For this report, the minimum direct gap and electron affinity of 9 films with (11-20) faces were calculated with PBE using VASP, and the results are collected in the following table.

```
crystal,crystal structure,film,minimum direct gap (eV),electron affinity (eV)
Zr2NiPtSn2(11-20),R3m,4.4 Å,0.31,3.876
GaInAsN(11-20),–,"8 Å, As at the surface",0.55,4.556
GaIn2Sb2As(11-20),P3m1,9.0 Å,0.75,3.933
BaAl2P2(11-20),P6_3/mmc,7.9 Å,0.77,2.696
CdSnTe3(11-20),R3m,8.9 Å,0.91,4.042
Si3SnC4(11-20),P3m1,6.4 Å,0.94,4.475
LiInTe2(11-20),P3m1,6.9 Å,1.26,4.240
Cd4SeS3(11-20),P3m1,8.5 Å,1.76,4.275
GaAlAs2(11-20),R3m,4.1 Å,1.84,3.684
```

Comparing the electron affinity with the minimum direct gap, no clear relation between the two can be seen for these crystals. At 1.84 eV, the minimum direct gap of GaAlAs2(11-20) is the largest in the table, whereas Zr2NiPtSn2(11-20) has the smallest minimum direct gap, with 0.31 eV.